How films that contain sulfur compare: work function and surface energy

Here are 8 films that contain sulfur with their work function and surface energy. None of these numbers were measured. They come from PBE calculations run in CP2K.

| crystal | crystal structure | film | work function (eV) | surface energy (J/m²) |
|---|---|---|---|---|
| MoSO(110) | half-Heusler | 7.8 Å | 5.1 | -0.5 |
| Hf2P2S(10-11) | P-3m1 | 12.4 Å | 4.9 | -0.3 |
| Sn2SeS(11-20) | R-3m | 10.5 Å | 4.2 | 0.4 |
| Pb6Se5S(010) | C2/m | 6.6 Å | 4.4 | 0.5 |
| CrCuS2(11-20) | R3m | 5.3 Å | 5.1 | 0.6 |
| ZrCS(010) | C2/m | 7.2 Å | 4.0 | 1.2 |
| Al2CS(11-20) | R3m | 5.2 Å | 4.2 | 1.3 |
| CoMo2S4(100) | C2/m | 11.3 Å | 3.7 | 2.3 |

Crystals with a higher surface energy mostly have a smaller work function. The rule is not strict, though. CrCuS2(11-20) and Sn2SeS(11-20) go against the trend. The surface energy is 0.6 J/m² for CrCuS2(11-20) and 0.4 J/m² for Sn2SeS(11-20). But the work function is 5.1 eV for CrCuS2(11-20) and 4.2 eV for Sn2SeS(11-20), so it is larger for CrCuS2(11-20).